Here are 16 crystals of space group R3, and for each one we've got the shear modulus, mean nearest-neighbour distance and elastic constant C33, computed with SevenNet-0+D3(BJ) using SevenNet.

```
crystal,shear modulus (GPa),mean nearest-neighbour distance (Å),C33 (GPa)
LaYAlGaO6,66.70,2.00,254
VCr2AlO6,60.44,1.94,271
Ru4SiGe3,40.79,2.43,241
MgCdGe2O6,67.32,1.94,230
Mg2GeSnO6,75.93,1.97,228
Sc2Br3Cl3,7.11,2.55,17
ZnCdSiGeO6,50.87,1.88,211
LaY2ScO6,51.98,2.20,168
ScAl2GaO6,100.91,1.90,319
MgZnSi2O6,94.05,1.81,288
Al2GaInS6,33.79,2.39,129
Y2AlGaO6,78.61,1.98,166
Mg2HfSiO6,86.78,1.89,218
Zn2HgO3,24.61,2.03,191
LiTa2AuO6,27.03,2.01,205
Sc2Br3F3,9.68,2.28,22
```

Roughly speaking, crystals with a higher shear modulus tend to have a higher elastic constant C33 too. It doesn't hold for Y2AlGaO6 compared with Ru4SiGe3. Its shear modulus is higher (78.61 GPa against 40.79 GPa), yet its elastic constant C33, at 166 GPa, is lower than that of Ru4SiGe3, at 241 GPa. Mg2HfSiO6 and VCr2AlO6 don't follow it either: Mg2HfSiO6 has the higher shear modulus, 86.78 GPa to 60.44 GPa for VCr2AlO6, but an elastic constant C33 of 218 GPa, which is lower than the 271 GPa of VCr2AlO6. The highest elastic constant C33 in the table belongs to ScAl2GaO6, at 319 GPa, and the lowest to Sc2Br3Cl3, at 17 GPa.